Here are the surface energy, mean nearest-neighbour distance and density of states near the Fermi level I got for 13 films that contain titanium. All values were calculated in the unnamed plane-wave code with PBE.

| crystal | crystal structure | film | surface energy (J/m²) | mean nearest-neighbour distance (Å) | DOS within 0.2 eV of the Fermi level (states/eV per atom) |
|---|---|---|---|---|---|
| TiNiGe2(100) | Pmn2_1 | 9.8 Å | 1.06 | 2.482 | 0.574 |
| TiRuO4(100) | P-42_1m | 7.0 Å | 1.11 | 1.874 | 0.783 |
| Ti6CN5(001) | Cmmm | 6.4 Å | 1.18 | 2.072 | 0.403 |
| TiTaAl8(110) | P2/m | 10.2 Å | 1.31 | 2.702 | 0.671 |
| ZrTiSi3Ge(100) | C2 | 4.4 Å | 1.36 | 2.506 | 0.523 |
| TiAlCu2(110) | P4mm | 4.1 Å | 1.44 | 2.499 | 0.854 |
| TiMo2Si6(001) | C222 | 13.0 Å | 2.07 | 2.515 | 0.468 |
| HfTiSi2(110) | P2_1/m | 9.0 Å | 2.07 | 2.507 | 0.731 |
| Ti2AlC(11-20) | P6_3/mmc | 6.1 Å | 2.39 | 2.208 | 0.766 |
| TiNbMo2(010) | Imm2 | 6.7 Å | 2.48 | 2.661 | 1.367 |
| TiCu(001) | P4/nmm | 11.8 Å | 2.52 | 2.593 | 1.147 |
| TiNb3C2N2(11-20) | P-6m2 | 7.6 Å | 2.90 | 2.089 | 0.706 |
| Hf2TiWC4(010) | C2/m | 7.9 Å | 3.10 | 2.114 | 0.308 |

The lowest surface energy belonged to TiNiGe2(100) (1.06 J/m²) and the highest surface energy to Hf2TiWC4(010) (3.10 J/m²). There was no clear trend between the mean nearest-neighbour distance and the surface energy in this set.